The table below holds 16 crystals that contain oxygen. Its columns give the exciton binding energies. The values come from calculations with G0W0+BSE in VASP 6.6.1. The crystal structures were relaxed beforehand with HSE06. The mean atomic mass follows from the formula, not from the calculations.

```
crystal	structure	binding energy of the lowest direct exciton (eV)	mean atomic mass (u)
Ba2ZrTiO6	P4mm	0.62	51
Na3LiC2O6	P-6m2	1.76	16
NaTaO3	R3c	0.50	50
HfSiO4	F-43m	1.31	45
NaLi3C2O6	P-3m1	1.95	14
Sr2HfTiO6	I4/m	0.53	50
Sc3In3WO12	R3	0.89	45
Zr2TiGeO8	Cmm2	0.59	36
Zr2TiSiO8	Cmm2	0.80	32
BaSrScSbO6	R3	0.60	49
Ba2HfTiO6	P4mm	0.66	60
BaCaScTaO6	F-43m	0.47	50
Li8SnPbO8	Amm2	1.15	28
Zr2HfTiO8	Cmm2	0.70	45
ZrHf2TiO8	C2/m	0.58	52
Li3BiO4	I-43m	0.76	37
```

Of all crystals in the table, NaLi3C2O6 has the largest exciton binding energy, at 1.95 eV. The smallest exciton binding energy belongs to BaCaScTaO6, at 0.47 eV. A larger exciton binding energy usually means a lower mean atomic mass in this table. The link is a tendency, not an exact one. One exception is Ba2HfTiO6 against NaTaO3. Ba2HfTiO6 has the larger exciton binding energy (0.66 eV against 0.50 eV). Yet its mean atomic mass is higher: 60 u against 50 u. We see the same break with HfSiO4 and Zr2TiGeO8. For HfSiO4, the exciton binding energy is 1.31 eV. For Zr2TiGeO8, it is 0.59 eV. So HfSiO4 has the larger exciton binding energy of the two. Still, its mean atomic mass is higher: 45 u for HfSiO4 and 36 u for Zr2TiGeO8. Among the crystals that contain lithium, 4 in all, the mean exciton binding energy is 1.41 eV. Among the remaining ones it is 0.69 eV. The calculations treat all these crystals alike. They do not reveal whether each can be made. Some exist only on paper.